The table below lists the calculated mean nearest-neighbour distance and density of 12 crystals of two elements. All values were obtained with PET-OMat-S+D3(BJ) in UPET 0.3.1.

<table>
<tr><th>crystal</th><th>structure</th><th>mean nearest-neighbour distance (Å)</th><th>density (g/cm³)</th></tr>
<tr><td>HgSe</td><td>Pnma</td><td>2.5379</td><td>8.782</td></tr>
<tr><td>WS2</td><td>R3m</td><td>2.4071</td><td>7.787</td></tr>
<tr><td>HgS</td><td>P6_3mc</td><td>2.5623</td><td>7.443</td></tr>
<tr><td>In2O3</td><td>P-3m1</td><td>2.1721</td><td>7.295</td></tr>
<tr><td>LaN</td><td>rock salt</td><td>2.6322</td><td>6.962</td></tr>
<tr><td>BeSe</td><td>NiAs type</td><td>2.4250</td><td>5.127</td></tr>
<tr><td>Nb2O5</td><td>P2_1/m</td><td>1.8659</td><td>4.866</td></tr>
<tr><td>AlN</td><td>P6_3/mmc</td><td>1.9005</td><td>3.514</td></tr>
<tr><td>CaB6</td><td>Pm-3m</td><td>1.8479</td><td>2.507</td></tr>
<tr><td>MgCl2</td><td>CdI2 type</td><td>2.5026</td><td>2.399</td></tr>
<tr><td>SiO2</td><td>P6_3/mmc</td><td>1.6111</td><td>1.937</td></tr>
<tr><td>CO2</td><td>Pnma</td><td>1.1753</td><td>1.585</td></tr>
</table>

As a rule, though not without exceptions, a larger mean nearest-neighbour distance goes along with a higher density in this set. An exception is LaN: its mean nearest-neighbour distance is larger than that of WS2 (2.6322 Å against 2.4071 Å), yet its density is lower (6.962 g/cm³ against 7.787 g/cm³). HgSe and MgCl2 have nearly the same mean nearest-neighbour distance (2.5379 Å and 2.5026 Å), but their density differs clearly, at 8.782 g/cm³ and 2.399 g/cm³.